We report maximum gap near the Fermi level and maximum shift of a host atom of 9 point defects in crystals that contain sulfur, all computed with r2SCAN+D3(BJ)-ATM using the unnamed code.

| crystal | crystal structure | defect | max. gap near the Fermi level (eV) | max. shift of a host atom (Å) |
|---|---|---|---|---|
| W3MoS8 | P-6m2 | S vacancy (site 1 of 4), cell of 47 atoms | 0.5 | 0.050 |
| MoS2 | P6_3/mmc | S-on-Mo antisite, cell of 24 atoms | 0.4 | 0.058 |
| Mo2SeS3 | Pm | S vacancy (site 1 of 3), cell of 35 atoms | 0.6 | 0.092 |
| ZrTiS4 | P-3m1 | Zr-on-Ti antisite, cell of 24 atoms | 0.6 | 0.094 |
| BeS | zinc blende | S vacancy, cell of 53 atoms | 2.5 | 0.109 |
| Hf5Se9S | P3m1 | Cu interstitial, cell of 61 atoms | 0.6 | 0.168 |
| In2CuAgS4 | P-4m2 | In vacancy, cell of 31 atoms | 0.7 | 0.320 |
| Ga8Se5S3 | P3m1 | Se vacancy (site 5 of 5), cell of 47 atoms | 0.8 | 0.353 |
| Ga4In2SeS5 | – | Ga vacancy (site 3 of 4), sheet, cell of 35 atoms | 1.5 | 1.145 |

Maximum gap near the Fermi level and maximum shift of a host atom tend to increase together across the table. Counter to this, the maximum shift of a host atom of the S vacancy in BeS (0.109 Å) is smaller than that of the In vacancy in In2CuAgS4 (0.320 Å), although the S vacancy in BeS has the larger maximum gap near the Fermi level (2.5 eV against 0.7 eV). A mean maximum gap near the Fermi level of 0.5 eV holds for the 3 crystals that contain molybdenum, compared with 1.1 eV for the others. Among these crystals, the S vacancy in BeS shows the largest maximum gap near the Fermi level and the S-on-Mo antisite in MoS2 the smallest, with 2.5 eV and 0.4 eV.